Calculations with rev-vdW-DF2 in VASP supply the formation energy, density of states near the Fermi level and lattice parameter a of the 7 crystals of space group R-3m that contain oxygen shown below.

```
crystal   formation energy (eV/atom)  DOS within 0.2 eV of the Fermi level (states/eV per atom)  a (Å)
N2ClO                          1.632                                                        0.6   2.93
IN2O                           1.558                                                        0.5   3.11
BrN2O                          1.548                                                        0.5   2.98
AuO2                           0.105                                                        0.8   3.35
CuO2                          -0.210                                                        0.9   2.94
Bi2Sb2O3                      -0.752                                                        0.2   3.76
ZnPbO2                        -1.167                                                        0.0   3.58
```

Of the crystals in the table, CuO2 has the highest density of states near the Fermi level, at 0.9 states/eV per atom, and ZnPbO2 the lowest, at 0.0 states/eV per atom. Crystals with a higher density of states near the Fermi level tend, on the whole, to have a smaller lattice parameter a. An exception is found in AuO2 and BrN2O. The density of states near the Fermi level of AuO2 is higher (0.8 states/eV per atom against 0.5 states/eV per atom), but its lattice parameter a, at 3.35 Å, is larger than that of BrN2O, at 2.98 Å.